## Calculated densities of states near the Fermi level for crystals that contain arsenic

Using GPAW 26.7.0 and WC, I worked out the densities of states near the Fermi level of 17 crystals that contain arsenic. The results are gathered in the table. I used crystal structures that had already been relaxed with r2SCAN. Unlike the other values, the mean atomic mass comes straight from the chemical formula.

| crystal | mean atomic mass (u) | DOS within 0.2 eV of the Fermi level (states/eV per atom) |
|---|---|---|
| BAs (rock salt) | 42.9 | 0.39 |
| BAs (NiAs type) | 42.9 | 0.32 |
| CoNiAsP (Pmm2) | 55.9 | 0.60 |
| Ga2In2AsN3 (Pm) | 60.8 | 0.11 |
| Zn3GaAs2P (P-6m2) | 63.8 | 0.53 |
| GaInAsN (P3m1) | 68.4 | 0.10 |
| GaInAsN (R3m) | 68.4 | 0.10 |
| Zn3InAs2P (P-6m2) | 70.3 | 0.46 |
| GaAs (NiAs type) | 72.3 | 0.43 |
| In3AsP2 (P-3m1) | 80.2 | 0.49 |
| LuZnCuAs2 (P3m1) | 90.7 | 0.07 |
| SbAs (R3m) | 98.3 | 0.09 |
| CuAsTe2 (R-3m) | 98.4 | 0.38 |
| WAs2 (Cmc2_1) | 111.2 | 0.21 |
| WAs2 (C2/m) | 111.2 | 0.39 |
| AlGa3Bi3As (Pmm2) | 117.3 | 0.07 |
| WAs (I4_1md) | 129.4 | 0.65 |

For SbAs and CuAsTe2, the mean atomic masses of 98.3 u and 98.4 u are practically the same, while the densities of states near the Fermi level of 0.09 states/eV per atom and 0.38 states/eV per atom differ clearly. I looked for a link between the mean atomic mass and the density of states near the Fermi level in these crystals and did not find a clear one.